For 16 crystals that contain nitrogen, density of states near the Fermi level and degree of spin polarisation near the Fermi level were computed with GPAW 26.7.0 at the PBEsol level and are collected below. Prior to these calculations, the geometries were relaxed using PBE.

| crystal | structure | DOS within 0.2 eV of the Fermi level (states/eV per atom) | degree of spin polarisation (%) |
|---|---|---|---|
| Ni4N | Pm-3m | 1.6 | 54.1 |
| Fe4N | P-43m | 1.3 | 40.5 |
| ZnCo3N | Pm-3m | 1.0 | 34.4 |
| Mn3ZnN | Pm-3m | 0.8 | 18.8 |
| Mn2Co2N | Cmmm | 0.7 | 29.9 |
| SrRuNO2 | P4/mmm | 0.7 | 10.3 |
| Ti2Mo2CN3 | P3m1 | 0.6 | 9.1 |
| Mn2NCl | R-3m | 0.6 | 1.8 |
| RbScCuN2 | P-4m2 | 0.6 | 16.6 |
| NbCrW3N5 | P3m1 | 0.6 | 22.2 |
| Ta2Cr3CN4 | P3m1 | 0.5 | 15.7 |
| NaCrN2 | I-42d | 0.5 | 11.2 |
| Mn2HN | R-3m | 0.5 | 17.2 |
| SrFeNO2 | P4/mmm | 0.4 | 8.5 |
| Zr3VCN3 | Amm2 | 0.4 | 7.2 |
| Hf3VCN3 | Amm2 | 0.4 | 10.0 |

In general, density of states near the Fermi level and degree of spin polarisation near the Fermi level rise together in this set. This does not hold for SrRuNO2 and Mn2HN: SrRuNO2 has the higher density of states near the Fermi level (0.7 states/eV per atom against 0.5 states/eV per atom), but its degree of spin polarisation near the Fermi level is lower (10.3 % against 17.2 %). Degrees of spin polarisation near the Fermi level range from 1.8 % for Mn2NCl to 54.1 % for Ni4N.